### Calculated effective electron mass and volume per atom for crystals that contain carbon

For this exercise we calculated the effective electron mass and volume per atom of 9 crystals that contain carbon with PBE, using CP2K, and collected the results in the table. The mean atomic mass in the table is not a result of the calculations. It follows from the formula alone.

```
crystal	electron mass (mₑ)	mean atomic mass (u)	volume per atom (Å³)
TiSiCO6 (P2)	2.483	20.4	13.6
SnCN2 (R-3m)	0.503	39.7	17.0
MgGeC2N4 (C2/m)	0.378	22.1	12.6
Cs2PtC2 (P-3m1)	0.347	97.0	30.5
MgSnC2N4 (C2/m)	0.347	27.9	14.0
ZrSiC2 (R3m)	0.480	35.8	13.5
K2PtC2 (P-3m1)	0.257	59.5	24.6
ZrSi4C5 (I-4)	0.831	26.4	11.5
HfSi4C5 (I-4)	1.202	35.1	11.4
```

In most cases, the crystal with the higher mean atomic mass also has the larger volume per atom. A counterexample is found in HfSi4C5 and TiSiCO6: 35.1 u against 20.4 u in mean atomic mass, so HfSi4C5 has the higher mean atomic mass, but 11.4 Å³ against 13.6 Å³ in volume per atom, so its volume per atom is smaller. It is common for PBE to give slightly larger volumes than measured, and correspondingly slightly low densities.